For 18 crystals of space group Fddd, the density and mean nearest-neighbour distance were computed with the unnamed plane-wave code using r2SCAN. The values are collected in the table below. Unlike the other columns, the mean atomic mass requires no calculation, since it is fixed by the formula.

```
crystal  density (g/cm³)  mean atomic mass (u)  mean nearest-neighbour distance (Å)
NaH2N                1.4                    10                                 1.37
SrN6                 2.7                    25                                 1.39
Ag2SO4               5.4                    45                                 1.74
Ti                   4.6                    48                                 2.76
ZrSi2                4.9                    49                                 2.65
NbSi2                5.6                    50                                 2.54
V                    6.3                    51                                 2.41
TiGe2                6.8                    64                                 2.62
LiAuO                9.5                    73                                 2.00
HfSi2                8.1                    78                                 2.63
LiAuS                6.9                    79                                 2.39
Ga2Ru                9.5                    80                                 2.56
Nb                   8.4                    93                                 2.74
Mo                  10.0                    96                                 2.64
VSn2                 7.9                    96                                 2.78
In2Co                8.9                    96                                 2.66
NbSn2                8.1                   110                                 2.89
VPdPt               13.7                   117                                 2.67
```

The density ranges from 1.4 g/cm³ for NaH2N to 13.7 g/cm³ for VPdPt. A higher density generally goes along with a higher mean atomic mass in this table. Counter to this trend, the density of LiAuO (9.5 g/cm³) is higher than that of VSn2 (7.9 g/cm³), and yet the mean atomic mass of LiAuO (73 u) is lower than that of VSn2 (96 u). Why VSn2 is less dense than LiAuO despite its heavier atoms follows from the volumes per atom, 20.120 Å³ and 12.874 Å³. Density equals mean atomic mass over volume per atom, and the greater volume in VSn2 outweighs the greater mass. Taken together, the 3 crystals that contain vanadium reach a mean density of 9.3 g/cm³. For the remaining crystals the mean is 6.7 g/cm³.